### Elastic constant C11, elastic constant C33, maximum zone-centre phonon frequency without LO shift and density for crystals of space group P3m1

This page gathers elastic constant C11, elastic constant C33, maximum zone-centre phonon frequency without LO shift and density for 8 crystals of space group P3m1. None of these numbers are measured. They come from PET-OMAD-S calculations run in UPET 0.3.1.

```
crystal     C11 (GPa)  C33 (GPa)  max. phonon at Γ, no LO shift (cm⁻¹)  density (g/cm³)
Ga2SbP            104      136.2                                   329             5.04
In3AsP2           107      112.7                                   320             5.06
Ga3InB2P6         148      232.6                                   687             4.13
NbSi7C8           419      475.7                                   888             3.70
ZrTaWC3           496      451.3                                   699            12.17
Zn2CdHgSe4         77      102.4                                   223             6.22
Al5GaPN5          274      295.5                                   790             3.59
ZrW2N3            274      561.6                                   678            11.02
```

The maximum zone-centre phonon frequency without LO shift ranges from 223 cm⁻¹ for Zn2CdHgSe4 up to 888 cm⁻¹ for NbSi7C8. If you compare pairs of crystals, the one with the higher elastic constant C11 mostly also has the higher maximum zone-centre phonon frequency without LO shift. Compare In3AsP2 with Ga2SbP: In3AsP2 has a higher elastic constant C11 (107 GPa versus 104 GPa), and still its maximum zone-centre phonon frequency without LO shift of 320 cm⁻¹ is lower than the 329 cm⁻¹ of Ga2SbP.